For 9 crystals that contain zinc, mean nearest-neighbour distance and density were calculated with VASP at the PBE level, and the results are collected below.

| crystal | mean nearest-neighbour distance (Å) | density (g/cm³) |
|---|---|---|
| MgZn2Br6 (P-3m1) | 2.31 | 3.6 |
| Y2ZnSe4 (spinel) | 2.63 | 4.8 |
| ZnS (rock salt) | 2.55 | 4.9 |
| ZnCd3Te2S2 (Pm) | 2.58 | 5.1 |
| MgZn2CdO4 (P3m1) | 2.01 | 5.1 |
| Zn5HgTe4Se2 (P3m1) | 2.61 | 5.8 |
| Zn2CdHg2Te5 (Imm2) | 2.75 | 6.3 |
| Lu2ScZn9 (P-3m1) | 2.90 | 7.6 |
| ZnPb2N2 (I4/mmm) | 2.04 | 8.9 |

Here, mean nearest-neighbour distance seems unrelated to density. Among these crystals, ZnPb2N2 has the highest density (8.9 g/cm³) and MgZn2Br6 the lowest (3.6 g/cm³).